Table of work function and surface energy for films with (10-10) faces

The table below gives the work function and surface energy of 11 films with (10-10) faces, all calculated with r2SCAN in VASP.

```
crystal	crystal structure	film	work function (eV)	surface energy (J/m²)
InAgO2(10-10)	R-3m	3.8 Å	5.4	1.498
CoS(10-10)	NiAs type	14.3 Å	5.3	0.697
PtTe(10-10)	NiAs type	11.0 Å	4.8	0.387
BaAu5(10-10)	P6/mmm	4.0 Å	4.7	1.018
Cr2N(10-10)	P-31m	8.2 Å	4.3	2.439
RhB(10-10)	NiAs type	8.7 Å	4.3	2.556
Zn2Al7(10-10)	P-31m	12.7 Å	4.2	1.003
MgSc2N(10-10)	P6_3/mmc	5.5 Å	3.2	1.359
CaMg2(10-10)	P6_3/mmc	10.8 Å	3.1	0.703
ThGaRh(10-10)	P-62m	6.1 Å	2.8	1.502
Sr(10-10)	hcp	10.8 Å	2.6	0.384
```

The values give no sign of a systematic link between the work function and the surface energy. No crystal in the table exceeds the work function of InAgO2(10-10), which is 5.4 eV, and none falls below that of Sr(10-10), which is 2.6 eV.